**Computed formation energy and band gap of selected crystals that contain strontium**

For 11 crystals that contain strontium, the formation energy and band gap given below were obtained from PBEsol calculations performed in ABINIT 10.8.3.

| crystal | structure | formation energy (eV/atom) | band gap (eV) |
|---|---|---|---|
| SrZrO3 | Cmcm | -3.38 | 3.548 |
| SrCaO2 | P-3m1 | -2.80 | 3.014 |
| Sr2ZrTiO6 | Fm-3m | -3.30 | 2.453 |
| BaSrZrTiO6 | P4_2/m | -3.30 | 2.424 |
| BaSrTi2O6 | Amm2 | -3.24 | 1.848 |
| Ba2SrTi3O9 | Cmmm | -3.23 | 1.814 |
| SrLi2Nb2O7 | I4/mmm | -2.76 | 1.584 |
| Sr2ZrPbO6 | P4mm | -2.49 | 0.924 |
| SrAlSi | P-6m2 | -0.42 | 0.000 |
| SrTiSi2 | Pmc2_1 | -0.35 | 0.000 |
| Sr2HfRuO6 | I4/m | -2.67 | 0.000 |

With almost equal formation energy, -2.80 eV/atom for SrCaO2 and -2.76 eV/atom for SrLi2Nb2O7, the two crystals still differ markedly in band gap, at 3.014 eV and 1.584 eV. In most cases, the band gap is smaller where the formation energy is higher. Comparing SrCaO2 with BaSrZrTiO6 gives a counterexample. The formation energy of SrCaO2 (-2.80 eV/atom) exceeds that of BaSrZrTiO6 (-3.30 eV/atom), while the band gap of SrCaO2 (3.014 eV) is larger than that of BaSrZrTiO6 (2.424 eV). The mean band gap is 2.337 eV among the 4 crystals that contain zirconium and 1.180 eV among the remainder. Not all of these crystals are necessarily accessible. Calculations of this kind do not decide the question, and some crystals exist only on paper.